We use Quantum ESPRESSO to calculate, with PBE, the maximum gap near the Fermi level and substitution energy of 6 point defects in crystals that contain arsenic. The table collects the results.

| crystal | crystal structure | defect | max. gap near the Fermi level (eV) | substitution energy (eV) |
|---|---|---|---|---|
| Al7As4P3 | C2 | Ge-doped, cell of 28 atoms | 1.3 | 1.91 |
| Al2SbAs | Cm | Si-doped, cell of 24 atoms | 0.8 | 1.60 |
| Al5GaAs6 | P3m1 | In-doped, cell of 36 atoms | 1.0 | 0.59 |
| Al3SbAs2 | Imm2 | Be-doped, cell of 30 atoms | 1.0 | 1.02 |
| Ga3As2P | P3m1 | Be-doped, cell of 24 atoms | 0.7 | 0.62 |
| Al4AsP3 | R3m | In-doped, cell of 32 atoms | 1.4 | 0.87 |

Across the table, the substitution energy and the maximum gap near the Fermi level vary without a clear pattern between them. In-doped Al4AsP3 has the largest maximum gap near the Fermi level in the table, 1.4 eV, and Be-doped Ga3As2P has the smallest maximum gap near the Fermi level, 0.7 eV. The defect energies assume neutral defects and atoms exchanged with the pure elements.